Crystals that contain oxygen: density and mean nearest-neighbour distance

This table gives calculated values of the density and mean nearest-neighbour distance for 10 crystals that contain oxygen. The calculations were carried out with MACE-MPA-0 in MACE.

| crystal | structure | density (g/cm³) | mean nearest-neighbour distance (Å) |
|---|---|---|---|
| Zn3SO2 | Imm2 | 4.99 | 2.055 |
| LiSbO3 | R-3 | 4.99 | 2.017 |
| Mg3ZnSn2O8 | Pm | 5.14 | 2.040 |
| Na2NbAuO4 | P-6m2 | 5.30 | 2.080 |
| Hf2NbVO8 | C222 | 6.37 | 2.026 |
| BaGa2SnO6 | P4/mmm | 6.67 | 2.108 |
| Cr2BiSbO6 | R3 | 6.73 | 2.101 |
| PdO2 | fluorite | 7.28 | 2.173 |
| BaSr2Hf3O9 | Cmmm | 7.62 | 2.241 |
| PdO | rock salt | 8.81 | 2.260 |

In this set, PdO stands at the top in mean nearest-neighbour distance, with 2.260 Å, and LiSbO3 at the bottom, with 2.017 Å. A higher density usually goes together with a larger mean nearest-neighbour distance in this table. A case that does not fit is that of Hf2NbVO8 and Zn3SO2. The density is 6.37 g/cm³ for Hf2NbVO8 and 4.99 g/cm³ for Zn3SO2, and the mean nearest-neighbour distance is 2.026 Å and 2.055 Å, so the crystal with the higher density here has the smaller mean nearest-neighbour distance.